The table below lists the mean nearest-neighbour distance and Fermi velocity of 12 crystals of space group I4/mmm, calculated with AM05 in VASP.

\begin{tabular}{lrr}
\hline
crystal & mean nearest-neighbour distance (Å) & mean Fermi velocity (×10⁵ m/s) \\
\hline
V2Sn & 2.6164 & 3.29 \\
Sn & 3.2490 & 15.39 \\
TiAl3 & 2.6973 & 4.63 \\
V2Al & 2.5473 & 2.81 \\
V2Ga & 2.5511 & 2.67 \\
Al3Cu & 2.7487 & 12.65 \\
Cu2Ir & 2.5524 & 3.77 \\
V2In & 2.6048 & 3.41 \\
Ta2CuRu & 2.7410 & 4.76 \\
Cu3Au & 2.6251 & 10.31 \\
AgRu3 & 2.6633 & 3.73 \\
SiGe2 & 2.7034 & 12.14 \\
\hline
\end{tabular}

Fermi velocity ranges from 2.67 ×10⁵ m/s for V2Ga up to 15.39 ×10⁵ m/s for Sn. Where Fermi velocity is higher, mean nearest-neighbour distance is usually larger too. Compare Cu2Ir with V2Sn. The Fermi velocity of Cu2Ir is higher (3.77 ×10⁵ m/s against 3.29 ×10⁵ m/s), yet its mean nearest-neighbour distance (2.5524 Å) is smaller than that of V2Sn (2.6164 Å). Each step in V2Al 2.81 ×10⁵ m/s, V2Ga 2.67 ×10⁵ m/s, V2In 3.41 ×10⁵ m/s swaps one element for a heavier member of the same group, and Fermi velocity follows no single direction. Of the crystals in the table, 4 contain vanadium. Their mean Fermi velocity is 3.04 ×10⁵ m/s, compared with 8.42 ×10⁵ m/s for the remainder.